Using SIESTA with PBE, we calculated the effective electron mass, minimum direct gap and volume per atom of 7 crystals of three elements. The table summarises these values.

```
crystal            electron mass (mₑ)  minimum direct gap (eV)  volume per atom (Å³)
YGa4N5 (R-3m)                   0.224                     0.61                10.906
Ti3SiC4 (P-43m)                 0.693                     0.65                12.678
Al6PN5 (Cm)                     0.262                     0.68                12.061
NaInO2 (P6_3/mmc)               0.218                     0.90                16.105
Nb3Al3N8 (P-6)                  0.894                     1.22                14.281
LaAsO4 (Cmc2_1)                 0.567                     2.03                13.052
ScInN2 (I-42d)                  0.528                     2.34                15.512
```

Crystals with a larger volume per atom mostly have a larger minimum direct gap as well, although this is a tendency rather than a strict rule. Compare NaInO2 with LaAsO4. Although the volume per atom of NaInO2 (16.105 Å³) is larger than that of LaAsO4 (13.052 Å³), the minimum direct gap of NaInO2 (0.90 eV) is smaller than that of LaAsO4 (2.03 eV).

PBE usually gives volumes slightly larger than measured, and so densities slightly too low.